The table below lists the formation energy, mean nearest-neighbour distance, band gap and effective electron mass of 8 crystals of space group P2_1, all calculated with PBEsol in VASP.

```
crystal,formation energy (eV/atom),mean nearest-neighbour distance (Å),band gap (eV),electron mass (mₑ)
TaAlO4,-2.95,1.907,2.924,2.26
Cd3S3O10,-1.34,1.658,3.471,0.86
WSeO6,-1.18,1.731,0.602,0.82
CaLiSiHO4,-2.58,1.584,4.903,0.49
Cs2HgBr4,-1.39,2.892,2.331,0.46
ZnTeH4N2,-0.27,1.361,2.244,0.42
Na5YSe2S2,-1.27,2.739,2.461,0.32
Ge4SnC,0.29,2.182,0.453,0.07
```

A lower formation energy is usually found in the crystals with a larger band gap, although not in every case. An example that breaks the trend is Cd3S3O10, which has a larger band gap than TaAlO4 (3.471 eV and 2.924 eV) but a formation energy that is higher (-1.34 eV/atom and -2.95 eV/atom). In the band gap column the two ends are CaLiSiHO4 and Ge4SnC: CaLiSiHO4 has the largest band gap with 4.903 eV, and Ge4SnC the smallest band gap with 0.453 eV.